VASP was used with PBEsol to calculate band gap, lattice parameter a and elastic constant C11. The calculations cover 10 crystals with the half-Heusler structure. The table below gives the results.

```
crystal,band gap (eV),a (Å),C11 (GPa)
TiNiSn,0.4,5.87,243.5
TaRuAs,0.5,5.91,284.2
ZrCoP,1.3,5.64,319.8
TaRuSb,0.6,6.12,293.1
MgPdSb,0.0,6.27,129.8
NiSiGe,0.0,5.54,178.9
YNiSb,0.3,6.27,207.4
LiInSn,0.0,6.68,62.5
YGaPb,0.0,6.82,59.5
TaRuBi,0.6,6.23,262.8
```

Sorting by band gap gives a rough picture of the elastic constant C11. Crystals with a larger band gap mostly also have a higher elastic constant C11. TaRuBi and TaRuAs are an example of an exception. Although the band gap of TaRuBi is larger, at 0.6 eV against 0.5 eV, its elastic constant C11 is lower, at 262.8 GPa against 284.2 GPa.